Results for crystals of three elements: band gaps

The table lists the band gaps of 13 crystals of three elements, calculated with TASK in GPAW. The geometry of each crystal was taken from a previous relaxation with HSE06. The mean atomic mass is not a result of the calculations. It follows directly from the chemical formula.

\begin{tabular}{lrrr}
\hline
crystal & structure & mean atomic mass (u) & band gap (eV) \\
\hline
SnPb5Te6 & C2/m & 160 & 1.3 \\
GePbTe2 & Pm & 134 & 1.3 \\
Ba3Se2S & Immm & 100 & 3.5 \\
ZrSiSe4 & I4\_1/amd & 73 & 1.7 \\
Ba2SnO4 & I4/mmm & 65 & 4.3 \\
BaSnO3 & cubic perovskite & 61 & 2.4 \\
AgGaS2 & I-42d & 60 & 2.4 \\
Sr3NiO4 & Pm-3m & 48 & 0.8 \\
LiTaO3 & R3c & 47 & 4.9 \\
ZrSnO4 & P-4m2 & 46 & 3.4 \\
ScCuS2 & I-42d & 43 & 1.6 \\
Ca2SnO4 & I4/mmm & 38 & 4.9 \\
Sc2AlN3 & C2/c & 26 & 1.4 \\
\hline
\end{tabular}

In this table, the band gap and the mean atomic mass show no clear relation to each other. If we take only the 6 crystals that contain oxygen, the mean band gap is 3.5 eV. The crystals outside this group give a mean of 1.9 eV.